The longitudinal speed of sound and mean nearest-neighbour distance of crystals of space group Cmc2_1

This section treats 11 crystals of space group Cmc2_1. The table gives their longitudinal speed of sound and mean nearest-neighbour distance, each computed with MACE-MPA-0+D3(BJ) in MACE 0.3.16.

```
crystal    longitudinal speed of sound (km/s)  mean nearest-neighbour distance (Å)
Ti2N2O                                  4.602                                1.863
GeSb2O5                                 4.105                                1.896
Hf2GeN2O3                               5.333                                1.990
MgZnCdO3                                5.370                                2.014
Li2GeS3                                 4.855                                2.260
Li2SnS3                                 4.395                                2.376
Na2GeS3                                 4.474                                2.388
RbNaS3                                  3.640                                2.490
RbKS3                                   3.594                                2.552
In3SbAs2                                3.706                                2.680
Li2AgI3                                 2.445                                2.740
```

MgZnCdO3 shows the highest longitudinal speed of sound in the table (5.370 km/s), while Li2AgI3 shows the lowest (2.445 km/s). On the whole, the mean nearest-neighbour distance falls as the longitudinal speed of sound rises, although the trend admits exceptions. One exception concerns MgZnCdO3 and Ti2N2O: MgZnCdO3 has the higher longitudinal speed of sound, 5.370 km/s compared with 4.602 km/s, but its mean nearest-neighbour distance, 2.014 Å, is larger than the 1.863 Å of Ti2N2O.